Computed ionisation energy, band gap and electron affinity across films that contain sulfur

This entry collects 8 films that contain sulfur. For each one, the ionisation energy, band gap and electron affinity were calculated with WC, and the runs were done in SIESTA. Be aware that the structures were not relaxed with the same method. The relaxation was done earlier with PBE.

| crystal | crystal structure | film | ionisation energy (eV) | band gap (eV) | electron affinity (eV) |
|---|---|---|---|---|---|
| CaBe2CS(11-20) | P3m1 | 3.4 Å | 2.8 | 1.6 | 1.196 |
| Y2Si2SO6(110) | – | 11 Å, S at the surface | 6.5 | 4.2 | 2.318 |
| Na4SnS4(001) | P-42_1c | 3.5 Å | 5.4 | 2.2 | 3.246 |
| Sn2Pb3SeS4(11-20) | R3m | 8.5 Å | 4.4 | 1.1 | 3.320 |
| Mg3HgSeS3(11-20) | P3m1 | 8.3 Å | 6.0 | 2.2 | 3.730 |
| CdZnS2(11-20) | R3m | 6.0 Å | 6.0 | 2.2 | 3.801 |
| InCuSeS(11-20) | P3m1 | 4.0 Å | 5.2 | 1.1 | 4.045 |
| Ba2ScTaS6(11-20) | R-3 | 7.1 Å | 5.9 | 1.4 | 4.463 |

A mean band gap of 1.5 eV is found for the 3 crystals that contain selenium, against 2.3 eV for the remaining ones. As a rough rule in this set, the higher the ionisation energy, the larger the band gap, with some pairs breaking the pattern. A case that breaks the pattern is InCuSeS(11-20). Its ionisation energy of 5.2 eV is higher than the 2.8 eV of CaBe2CS(11-20), and yet its band gap, at 1.1 eV, is smaller than the 1.6 eV of CaBe2CS(11-20).